The table below lists the density and band gap of 13 crystals that contain oxygen, calculated with r2SCAN+rVV10 in VASP 6.6.1.

```
crystal          density (g/cm³)  band gap (eV)
BiO2 (P4_2/mnm)            8.718            0.0
ZnO (P4/nmm)               5.175            0.0
W2MoO6 (P3m1)              9.141            0.4
SnPbO2 (Pmma)              7.917            0.6
NiO (rock salt)            6.806            0.7
CuBiO2 (Immm)              7.796            0.8
LaNbO4 (P-4m2)             6.481            1.7
BaTiO3 (P4mm)              6.060            2.2
ZrTiO4 (I-4m2)             4.378            2.6
Al2PbB2O7 (R32)            3.911            5.0
HfSiO4 (P-6m2)             3.292            5.2
BAsO4 (I-4)                3.687            5.3
CO2 (P4_2/mnm)             1.861            7.1
```

In general, the higher the density, the smaller the band gap, although the trend is not strict. Compare CuBiO2 and ZnO: the density is 7.796 g/cm³ for CuBiO2 and 5.175 g/cm³ for ZnO, so CuBiO2 has the higher density. Its band gap, however, is larger: 0.8 eV against 0.0 eV. The highest density in the table belongs to W2MoO6, with 9.141 g/cm³. The lowest belongs to CO2, with 1.861 g/cm³.